I calculated the density, volume per atom and lattice parameter c of 16 crystals of space group Pmm2 that contain sulfur with r2SCAN+D3(BJ) in VASP. The results are in the table. The mean atomic masses are taken from the formulas and were not calculated.

```
crystal,density (g/cm³),volume per atom (Å³),mean atomic mass (u),c (Å)
Ta2VMoS8,5.71,18.56,63.8,5.64
NbReWMoS8,6.30,17.90,67.9,5.55
ReMo3S8,5.68,17.81,60.9,5.50
Ta2ReMoS8,6.75,18.47,75.0,5.62
Ti2ReWS8,5.47,18.26,60.2,5.65
NbVReWS8,6.00,17.78,64.2,5.53
NbReWSnS8,5.95,19.48,69.8,5.77
VMo3S8,4.68,17.61,49.6,5.50
NbW2MoS8,6.19,18.19,67.8,5.57
WMo3S8,5.63,17.89,60.7,5.49
TiTa2MoS8,5.54,19.04,63.5,5.73
TaReMo2S8,6.29,17.94,68.0,5.56
ZrTaW2S8,6.41,19.34,74.7,5.76
TiNbReWS8,5.79,18.35,63.9,5.60
NbMo3S8,4.86,18.15,53.1,5.57
WMo3Se2S6,6.13,18.55,68.5,5.54
```

On the whole, the mean atomic mass is higher where the density is higher. An exception is NbReWMoS8: its density is higher than that of NbReWSnS8 (6.30 g/cm³ against 5.95 g/cm³), yet its mean atomic mass is lower (67.9 u against 69.8 u). Although its atoms are heavier, NbReWSnS8 is less dense than NbReWMoS8, because its volume per atom is larger: 19.48 Å³ against 17.90 Å³. Density is mean atomic mass over volume per atom, so the extra room outweighs the extra mass. The density is highest for Ta2ReMoS8 (6.75 g/cm³) and lowest for VMo3S8 (4.68 g/cm³).